I ran r2SCAN+D3(BJ) calculations in the unnamed plane-wave code for 6 crystals that contain oxygen and collected their density, refractive index, band gap and volume per atom in the table below.

| crystal | structure | density (g/cm³) | long-wavelength refractive index | band gap (eV) | volume per atom (Å³) |
|---|---|---|---|---|---|
| SiO2 | rutile | 4.30 | 1.8 | 6.64 | 7.7 |
| Ba2YSbO6 | Fm-3m | 6.49 | 2.0 | 4.86 | 14.9 |
| BaO | NiAs type | 6.27 | 2.0 | 2.91 | 20.3 |
| MgSnO3 | Cmcm | 5.93 | 1.9 | 2.90 | 10.7 |
| LuYIn2O6 | Imm2 | 7.47 | 2.0 | 2.74 | 13.1 |
| K2TaNbO6 | Imm2 | 5.85 | 2.2 | 2.46 | 12.7 |

- No crystal in the table exceeds K2TaNbO6 in refractive index (2.2), and none falls below SiO2 (1.8).
- In general, a higher refractive index goes with a smaller band gap in this set, with some exceptions.
- I find that Ba2YSbO6 and MgSnO3 break the tendency. Ba2YSbO6 has the higher refractive index (2.0 to 1.9), while its band gap, 4.86 eV, is larger than that of MgSnO3, 2.90 eV.

Whether all of these crystals can actually be made is not something these calculations show. Some of them exist only on paper.